The data set covers 6 crystals of space group P-6m2. Their mean nearest-neighbour distance, minimum direct gap, effective electron mass and formation energy are computed values, from PBEsol calculations run in VASP.

| crystal | mean nearest-neighbour distance (Å) | minimum direct gap (eV) | electron mass (mₑ) | formation energy (eV/atom) |
|---|---|---|---|---|
| CsZnAs | 2.888 | 0.43 | 0.05 | -0.421 |
| NaLi2CuS2 | 2.553 | 0.57 | 0.13 | -0.749 |
| Y2GaInS6 | 2.510 | 0.42 | 0.17 | -1.265 |
| Ca2AsBr | 2.896 | 1.22 | 0.25 | -1.421 |
| ScAlBi2O6 | 2.045 | 1.53 | 0.29 | -2.194 |
| Y2AgAuO4 | 2.079 | 2.64 | 0.75 | -2.326 |

Sorted by formation energy, the crystals fall in exactly the reverse of their order by effective electron mass, with no exceptions. Across the set, formation energy ranges from -2.326 eV/atom for Y2AgAuO4 to -0.421 eV/atom for CsZnAs.